Table of crystals that contain niobium with mean nearest-neighbour distance, formation energy and Fermi velocity

The numbers below are calculated, not measured: mean nearest-neighbour distance, formation energy and Fermi velocity for 10 crystals that contain niobium, obtained with LDA in VASP 6.6.1.

```
crystal   structure  mean nearest-neighbour distance (Å)  formation energy (eV/atom)  mean Fermi velocity (×10⁵ m/s)
NbVMo2        F-43m                                2.686                       -0.08                            6.72
NbCu        WC type                                2.701                        0.25                            5.17
NbW            Cmmm                                2.754                       -0.07                            8.21
NbAs2        I4/mmm                                2.736                       -0.47                            8.18
NbP         WC type                                2.521                       -1.08                            3.28
HfNbCN        P-6m2                                2.138                       -1.06                            6.13
TiNbC2        P-6m2                                2.093                       -0.51                            5.88
NbTeSe          R3m                                2.646                       -0.66                            2.77
NbCoRuMo       Pmmm                                2.649                       -0.02                            4.63
NbMo3          P2/m                                2.714                       -0.06                            7.42
```

The mean nearest-neighbour distance ranges from 2.093 Å for TiNbC2 up to 2.754 Å for NbW. As a rough rule, crystals with a higher Fermi velocity here also tend to have a larger mean nearest-neighbour distance, though not in every case. For HfNbCN and NbCoRuMo, the Fermi velocity is 6.13 ×10⁵ m/s and 4.63 ×10⁵ m/s, and the mean nearest-neighbour distance is 2.138 Å and 2.649 Å. Here the crystal with the higher Fermi velocity has the smaller mean nearest-neighbour distance, against the tendency.